Summary of distance to the site's neighbours, change in volume per atom and density of states near the Fermi level for point defects in crystals that contain tungsten

Using VASP with r2SCAN, we calculated the distance to the site's neighbours, change in volume per atom and density of states near the Fermi level of 7 point defects in crystals that contain tungsten. The table summarizes the values.

| crystal | crystal structure | defect | mean distance to neighbours (Å) | change in volume (%) | DOS within 0.4 eV of the Fermi level (states/eV per atom) |
|---|---|---|---|---|---|
| ZrWN2 | P-6 | 11.1% Bi | 2.318 | 1.14 | 0.149 |
| W3MoSi8 | Cmmm | Fe-doped, cell of 36 atoms | 2.578 | −0.68 | 0.105 |
| WMo | CsCl type | 6.25% Nb | 2.759 | 0.40 | 0.468 |
| TaWN2 | Pmm2 | 25% Hf, +1% biaxial strain in the (010) plane | 2.249 | 1.07 | 0.251 |
| Ta2WMoP4 | Cm | 25% As | 2.547 | 2.70 | 0.409 |
| TiWN2 | P3m1 | 6.25% O | 2.147 | 0.12 | 0.475 |
| WSiC2 | P3m1 | B-doped, cell of 32 atoms | 1.963 | 1.01 | 0.263 |

The change in volume per atom ranges from −0.68 % for Fe-doped W3MoSi8 to 2.70 % for Ta2WMoP4 with 25% As. The distance to the site's neighbours does not follow the change in volume per atom in any clear way across this set.